**Electron affinity, band gap and ionisation energy across films that contain carbon**

VASP calculations with HSE06 gave the electron affinity, band gap and ionisation energy of the 14 films that contain carbon set out in the table. The geometries used here come from an earlier relaxation with PBEsol.

```
crystal             crystal structure             film  electron affinity (eV)  band gap (eV)  ionisation energy (eV)
CsRb3CuIrC4(11-20)               P3m1            5.5 Å                    0.91          0.500                   1.410
ZrSiC2(11-20)                     R3m            8.2 Å                    2.62          1.422                   4.039
SiC(110)                  zinc blende  9.2 Å, H-capped                    2.77          2.979                   5.745
CO2(001)                     P4_12_12            5.6 Å                    2.97          7.512                  10.481
TiSiC2(11-20)                    P3m1            6.5 Å                    2.99          1.671                   4.665
TiC(110)                  zinc blende            6.7 Å                    3.14          0.977                   4.119
CdCN2(110)                      I-42d           10.3 Å                    3.20          3.493                   6.695
Al2CS(11-20)                      R3m            6.9 Å                    3.43          1.913                   5.343
Al4C3(11-20)                     R-3m            8.3 Å                    3.54          1.683                   5.227
Al2TeC(11-20)                     R3m            7.2 Å                    3.62          1.490                   5.109
TiSi3C4(11-20)                   P3m1            7.8 Å                    3.73          1.575                   5.308
VGaC2(11-20)                   P6_3mc            5.0 Å                    3.86          1.014                   4.873
MgSnCS(11-20)                     R3m            3.8 Å                    4.05          1.631                   5.679
SiGe5C6(10-10)                   P31m           14.3 Å                    4.13          0.698                   4.830
```

Of the crystals listed, CO2(001) has the highest ionisation energy, at 10.481 eV, whilst CsRb3CuIrC4(11-20) has the lowest, at 1.410 eV. Where the ionisation energy is higher, the band gap is mostly larger as well, though not in every case. Al2TeC(11-20) goes against this: its ionisation energy is higher than that of TiSiC2(11-20) (5.109 eV against 4.665 eV), yet its band gap is smaller (1.490 eV against 1.671 eV).